## Crystals of space group Pmm2: formation energy, volume per atom and density

The table lists formation energy, volume per atom and density for 12 crystals of space group Pmm2, calculated with PBEsol in VASP 6.6.1.

| crystal | formation energy (eV/atom) | volume per atom (Å³) | density (g/cm³) |
|---|---|---|---|
| SrZr2SnO6 | −2.959 | 14.2 | 5.7 |
| TiAlNi6 | −0.425 | 11.1 | 7.9 |
| Ni8SiGe3 | −0.398 | 11.2 | 8.8 |
| TaNb3Bi2P2 | −0.250 | 19.0 | 10.3 |
| InAgAuSn | −0.116 | 22.1 | 10.1 |
| MnFeCoNi5 | −0.065 | 10.7 | 9.0 |
| Cd3Pt3Pb2 | −0.050 | 20.3 | 13.7 |
| In2Ni6CuAu3 | 0.057 | 15.4 | 11.1 |
| GaInSbN | 0.062 | 20.8 | 6.4 |
| MgZrHf2 | 0.081 | 21.5 | 9.1 |
| ZrSi3Ge3C | 0.083 | 19.4 | 4.3 |
| In2B2As3P | 0.170 | 19.4 | 5.4 |

Density ranges from 4.3 g/cm³ for ZrSi3Ge3C to 13.7 g/cm³ for Cd3Pt3Pb2. The formation energy does not follow the density in any clear way.